## Table of density, mean nearest-neighbour distance and formation energy: crystals that contain gallium

I computed the density, mean nearest-neighbour distance and formation energy for 6 crystals that contain gallium with LDA, using CP2K 2026.2, and collect the results in the following table.

\begin{tabular}{lrrr}
\hline
crystal & density (g/cm³) & mean nearest-neighbour distance (Å) & formation energy (eV/atom) \\
\hline
AlGaIn2P4 (Pmm2) & 4.20 & 2.40 & -0.3572 \\
Ga6AsP5 (C222) & 4.46 & 2.35 & -0.4084 \\
Ga2AsP (I-42d) & 4.87 & 2.37 & -0.3768 \\
Ga7SbAs5P (R3m) & 5.32 & 2.43 & -0.2924 \\
AlGaBSb3 (Cm) & 5.59 & 2.34 & 0.2808 \\
Ga2InBiAs2 (P3m1) & 6.35 & 2.50 & -0.1446 \\
\hline
\end{tabular}

I find the highest density for Ga2InBiAs2 (6.35 g/cm³) and the lowest for AlGaIn2P4 (4.20 g/cm³). Crystals with a higher formation energy mostly have a higher density as well. The tendency does not hold for AlGaIn2P4 and Ga6AsP5: although the formation energy of AlGaIn2P4 (-0.3572 eV/atom) is higher than that of Ga6AsP5 (-0.4084 eV/atom), the density of AlGaIn2P4 (4.20 g/cm³) is lower than that of Ga6AsP5 (4.46 g/cm³). Some of these crystals exist only on paper, and calculations like mine do not show which of them can be made.